Computed density of states near the Fermi level, elastic constant C12 and Debye temperature for a set of crystals of two elements

We calculated the density of states near the Fermi level, elastic constant C12 and Debye temperature of 11 crystals of two elements with HISS in the unnamed code. The results are collected in the table below.

```
crystal               DOS within 0.2 eV of the Fermi level (states/eV per atom)  C12 (GPa)  elastic Debye temperature (K)
In2Pd (antifluorite)                                                      0.312         73                         215.31
NbAu3 (P4/mmm)                                                            0.436        124                         223.70
In2Rh (antifluorite)                                                      0.396         90                         234.79
Cd2Si (antifluorite)                                                      0.140         48                         250.03
Lu2C (R-3m)                                                               0.198         47                         285.01
Zn2Si (antifluorite)                                                      0.152         63                         355.62
Y2C (R-3m)                                                                0.371         44                         359.01
Pt3Re (I4/mmm)                                                            0.459        284                         371.78
NiMo3 (Pm-3n)                                                             0.710        161                         467.95
Al2Co (antifluorite)                                                      0.458         93                         478.75
NiSi2 (fluorite)                                                          0.222        157                         493.70
```

Of all crystals in the table, Pt3Re has the highest elastic constant C12 and Y2C the lowest. Crystals with a higher elastic constant C12 mostly have a higher density of states near the Fermi level as well. This is a tendency, not a strict rule. The tendency does not hold for Zn2Si and Y2C. For Zn2Si, the elastic constant C12 is 63 GPa and the density of states near the Fermi level is 0.152 states/eV per atom. For Y2C, they are 44 GPa and 0.371 states/eV per atom. So Zn2Si has the higher elastic constant C12 but the lower density of states near the Fermi level.